The table lists the minimum direct gaps of 18 crystals that contain tellurium, calculated with SCAN in VASP. The calculations used structures that had previously been relaxed with rev-vdW-DF2. The calculations do not provide the mean atomic mass. It is obtained from the formula of each crystal.

| crystal | minimum direct gap (eV) | mean atomic mass (u) |
|---|---|---|
| Bi2Te2Se (R-3m) | 0.157 | 150.43 |
| W3MoTe8 (Imm2) | 1.022 | 139.02 |
| PbSb2Te4 (R-3m) | 0.193 | 137.30 |
| Ge2Bi2Te5 (R3m) | 0.335 | 133.47 |
| WMoTe4 (C2/m) | 1.026 | 131.70 |
| WMoTe4 (P-6m2) | 1.006 | 131.70 |
| W3MoTe4Se4 (P3m1) | 0.557 | 122.81 |
| SnPbTeS (R3m) | 0.286 | 121.39 |
| MoTe2 (R3m) | 1.197 | 117.05 |
| Mo4Te7Se (Pm) | 0.862 | 113.00 |
| GeSb2Te3Se (R3m) | 0.423 | 111.13 |
| GaInTe2 (P3m1) | 0.313 | 109.94 |
| Ge2SbAsTe5 (P3m1) | 0.190 | 108.88 |
| WMoTeSe3 (P3m1) | 0.893 | 107.38 |
| FeTe2 (Pnnm) | 0.725 | 103.68 |
| Ge2As2Te4S (R3m) | 0.518 | 93.06 |
| Sc2Te2Se (R-3m) | 1.172 | 84.82 |
| MgGeTeSe (P-6m2) | 0.956 | 75.88 |

No consistent trend connects the mean atomic mass with the minimum direct gap in this table. Mo4Te7Se and GeSb2Te3Se have nearly the same mean atomic mass, 113.00 u and 111.13 u, but their minimum direct gap differs clearly, 0.862 eV against 0.423 eV. Of all crystals listed, MoTe2 has the largest minimum direct gap (1.197 eV), while Bi2Te2Se has the smallest minimum direct gap (0.157 eV). Separating the 3 crystals that contain antimony from the rest gives mean minimum direct gap values of 0.269 eV and 0.735 eV, respectively.